# Calculated effective electron mass and minimum direct gap for crystals that contain oxygen

Calculated with PBE+U in VASP, the effective electron mass and minimum direct gap of 6 crystals that contain oxygen are collected in the table below. The crystal structures had been relaxed with r2SCAN before these calculations. Mean atomic masses in the table follow from the formulas and are not results of the calculations.

```
crystal     structure  electron mass (mₑ)  mean atomic mass (u)  minimum direct gap (eV)
MgTiO3            R3c                1.86                  24.0                     4.14
Mg3Zn2O5         C2/m                0.29                  28.4                     3.57
Sr2HfTiO6      P4/mmm                0.65                  49.8                     2.85
Zr3SnPb2O9      P-3m1                0.31                  63.4                     2.25
Hf3SnPb2O9      P-3m1                0.28                  80.8                     2.20
BaSn2PbO6      P4/mmm                0.23                  67.8                     1.87
```

The table shows a tendency for a higher mean atomic mass to go along with a smaller minimum direct gap. Hf3SnPb2O9 and BaSn2PbO6 go against this tendency. The mean atomic mass of Hf3SnPb2O9 is higher (80.8 u against 67.8 u), but its minimum direct gap is larger (2.20 eV against 1.87 eV). Minimum direct gap ranges from 1.87 eV for BaSn2PbO6 to 4.14 eV for MgTiO3.